Computed elastic constant C11 and transverse speed of sound of crystals of three elements

The table lists elastic constant C11 and transverse speed of sound for 10 crystals of three elements. We compute every value with PBE, running VASP 6.6.1.

\begin{tabular}{lrr}
\hline
crystal & C11 (GPa) & transverse speed of sound (km/s) \\
\hline
Mg2AsBr (R3m) & 58 & 1.818 \\
Cs2SnF6 (P-3m1) & 36 & 1.346 \\
LiAgO (P4/mmm) & 138 & 2.386 \\
Ta2NbN3 (P-62c) & 516 & 3.872 \\
YIn2N3 (P-3m1) & 298 & 3.391 \\
Nb2CN (P4/mmm) & 526 & 4.714 \\
Ru4Si3Ge (R3) & 345 & 3.337 \\
ZrCoAs (half-Heusler) & 270 & 3.287 \\
InCuO2 (P6\_3/mmc) & 163 & 2.424 \\
V6NiCu (Pm-3) & 355 & 3.581 \\
\hline
\end{tabular}

- If we compare any two crystals, the one with the higher transverse speed of sound most often has the higher elastic constant C11 as well.
- YIn2N3 breaks this: its transverse speed of sound is 3.391 km/s against 3.337 km/s for Ru4Si3Ge, so it has the higher transverse speed of sound, yet its elastic constant C11 of 298 GPa is lower than the 345 GPa of Ru4Si3Ge.
- Of all these crystals, Cs2SnF6 shows the lowest transverse speed of sound at 1.346 km/s, while Nb2CN reaches 4.714 km/s, the highest transverse speed of sound here.
- Averaging the transverse speed of sound over the 3 crystals that contain nitrogen gives 3.992 km/s. Over the remaining crystals it gives 2.597 km/s.